Calculated electron affinity, minimum direct gap and ionisation energy of films with (0001) faces

r2SCAN calculations in VASP give the electron affinity, minimum direct gap and ionisation energy of the 9 films with (0001) faces listed here. All structures had first been relaxed, using PBE.

| crystal | crystal structure | film | electron affinity (eV) | minimum direct gap (eV) | ionisation energy (eV) |
|---|---|---|---|---|---|
| Al2O3(0001) | R-3c | 8.7 Å | 1.4 | 5.5 | 6.9 |
| AlGaO3(0001) | R-3 | 17.9 Å | 2.7 | 4.2 | 6.9 |
| MgO(0001) | P6_3/mmc | 6.3 Å | 1.9 | 4.1 | 5.8 |
| Y2O3(0001) | R-3c | 15.2 Å | 0.7 | 3.0 | 3.6 |
| SiGe(0001) | R-3m | 12.9 Å, H-capped | 3.5 | 1.3 | 4.8 |
| Ge15P2N18(0001) | – | 8 Å, P at the surface | 4.7 | 1.3 | 6.0 |
| Ge3N4(0001) | – | 8 Å, N at the surface | 5.2 | 1.0 | 6.2 |
| Ge3H(0001) | – | 10 Å, H-capped, H at the surface | 4.2 | 0.4 | 4.5 |
| Ge3Br(0001) | – | 10 Å, H-capped, Br at the surface | 5.4 | 0.2 | 5.6 |

In most cases, the crystals with the larger minimum direct gap have the smaller electron affinity. One exception is AlGaO3(0001). Its minimum direct gap is larger than that of Y2O3(0001), 4.2 eV against 3.0 eV, but its electron affinity is larger, 2.7 eV against 0.7 eV. The mean electron affinity is 4.6 eV among the 5 crystals that contain germanium and 1.7 eV among the rest. The largest electron affinity in the table belongs to Ge3Br(0001), 5.4 eV, the smallest to Y2O3(0001), 0.7 eV.